### Crystals that contain aluminium: refractive index and volume per atom

13 crystals that contain aluminium, each with its refractive index and volume per atom. The numbers come from my LDA calculations in VASP.

```
crystal     structure  long-wavelength refractive index  volume per atom (Å³)
TaAlSi2O8       I-4m2                              2.03                  9.56
TaAlSiGeO8      I-4m2                              2.07                  9.89
NbAlO4           Cmmm                              2.27                 10.09
ScAlInN3         P3m1                              2.84                 10.47
GaAl3N4         P-43m                              2.19                 10.49
Sc2AlInN4        Pmm2                              2.91                 10.66
AlPO4          P3_121                              1.57                 12.51
La2YAlO6          R-3                              2.18                 12.55
Al4AsP3          Pmm2                              2.93                 20.71
AlGaAsP          Pmm2                              3.22                 21.07
Al2AsP           P3m1                              2.98                 21.29
Al3As2P          Imm2                              3.02                 21.68
Al2CdTe4          I-4                              2.94                 30.84
```

- The refractive index ranges from 1.57 for AlPO4 to 3.22 for AlGaAsP.
- Crystals with a higher refractive index mostly have a larger volume per atom too.
- NbAlO4 and AlPO4 go against this. NbAlO4 has the higher refractive index (2.27 against 1.57), yet its volume per atom is smaller: 10.09 Å³ against 12.51 Å³.
- I split the table: 5 crystals contain oxygen, with a mean refractive index of 2.02. The rest have a mean of 2.88.